The table lists effective electron mass, Debye temperature and elastic constant C13 for 16 crystals of four elements. All values were calculated with PBEsol in the unnamed plane-wave code.

```
crystal,structure,electron mass (mₑ),elastic Debye temperature (K),C13 (GPa)
LuYV2O8,I-4,2.472,476,106
SiBPN4,R3,1.558,859,110
Lu2ScAlO6,P-6m2,0.848,485,130
Ba4Zr3SnO12,P4/mmm,0.591,524,84
Ba2CaTi3O9,P-3m1,0.556,645,105
Sc2AlInN4,R-3m,0.519,709,102
Mg2SiGeN4,I-4,0.353,707,145
Th2PIO2,P4mm,0.313,265,24
Rb4CdAsP,R3m,0.243,141,7
Mg2InAgS4,I-42m,0.199,254,53
Al3GaIn2N6,P3m1,0.175,575,101
InAg2BS4,I-4,0.167,249,69
GaIn3Cd2O8,R-3m,0.163,375,99
Cu2HgSiS4,I-42m,0.125,300,71
Al3AgAs2Se2,P-4m2,0.121,282,54
CdAg2SiSe4,I-42m,0.060,191,52
```

Crystals with a higher Debye temperature mostly have a higher elastic constant C13 as well. Sc2AlInN4 and Lu2ScAlO6 go against this. Sc2AlInN4 has the higher Debye temperature (709 K against 485 K), yet its elastic constant C13 is lower: 102 GPa against 130 GPa.

Likewise, Al3GaIn2N6 does not follow the rule when set against LuYV2O8. Its Debye temperature is higher (575 K against 476 K), but its elastic constant C13 is lower (101 GPa against 106 GPa). Averaged over the 4 crystals that contain nitrogen, the elastic constant C13 comes to 114 GPa. Over the others it comes to 71 GPa.